### Table of linear thermal expansion coefficient at 300 K and shear modulus for crystals of space group Pnma

For 14 crystals of space group Pnma, the linear thermal expansion coefficient at 300 K and shear modulus given here come from PBEsol calculations run in VASP. Unlike the other columns, the mean atomic mass follows directly from the formula.

| crystal | linear thermal expansion at 300 K (×10⁻⁶/K) | shear modulus (GPa) | mean atomic mass (u) |
|---|---|---|---|
| NiB | 8.70 | 121 | 34.75 |
| TiNiSi | 8.14 | 112 | 44.88 |
| ZrMoSi | 6.08 | 106 | 71.75 |
| HfPdSi | 7.91 | 102 | 104.33 |
| TiCu | 12.63 | 47 | 55.71 |
| LaSi | 8.53 | 42 | 83.50 |
| Sr2Si | 16.49 | 18 | 67.78 |
| Sr2Ge | 17.75 | 17 | 82.62 |
| Sr2Sn | 15.54 | 15 | 97.98 |
| TlAgSe | 25.20 | 14 | 130.41 |
| Sr2Pb | 16.77 | 13 | 127.48 |
| TlAgS | 17.13 | 12 | 114.77 |
| BaBr2 | 28.20 | 11 | 99.05 |
| PbBr2 | 27.04 | 7 | 122.34 |

The shear modulus ranges from 7 GPa for PbBr2 to 121 GPa for NiB. Crystals with a higher shear modulus mostly have a smaller linear thermal expansion coefficient at 300 K, though not without exception. The tendency does not hold for NiB and HfPdSi. With a higher shear modulus (121 GPa against 102 GPa), NiB still has a larger linear thermal expansion coefficient at 300 K (8.70 ×10⁻⁶/K against 7.91 ×10⁻⁶/K). Sr2Ge and Sr2Pb likewise break the trend. The shear modulus of Sr2Ge is higher, at 17 GPa compared with 13 GPa, whereas its linear thermal expansion coefficient at 300 K is larger: 17.75 ×10⁻⁶/K against 16.77 ×10⁻⁶/K for Sr2Pb. The shear modulus decreases steadily through Sr2Si 18 GPa, Sr2Ge 17 GPa, Sr2Sn 15 GPa, Sr2Pb 13 GPa, where a single element descends its group. For the 5 crystals that contain silicon, the mean shear modulus comes to 76 GPa, while the other crystals give 29 GPa.